### Computed band gap, electron affinity and ionisation energy in sheets that contain germanium

For 7 sheets that contain germanium I calculated the band gap, electron affinity and ionisation energy with LDA, using SIESTA 5.4.2. The results are in the table. The geometries came from an earlier relaxation with PBE+D3(BJ).

```
crystal            form  band gap (eV)  electron affinity (eV)  ionisation energy (eV)
GePbAs2        2 layers            0.1                   4.676                    4.82
CrGeTe3        2 layers            0.2                   4.849                    5.07
GeSn3Se7S      2 layers            0.3                   5.760                    6.06
GeP            3 layers            0.5                   4.322                    4.84
SiGe5P6        2 layers            0.7                   4.377                    5.10
SiGe2P3        2 layers            0.8                   4.313                    5.11
GaGeTe     single layer            0.8                   4.253                    5.09
```

The electron affinity and the band gap tended to move in opposite directions: where the electron affinity was larger, the band gap was mostly smaller. One exception was GeSn3Se7S: its electron affinity was larger than that of GePbAs2 (5.760 eV against 4.676 eV), yet its band gap was larger (0.3 eV against 0.1 eV). A close pair in electron affinity was GeP and SiGe2P3, at 4.322 eV and 4.313 eV. Their band gap was not close at all: 0.5 eV and 0.8 eV.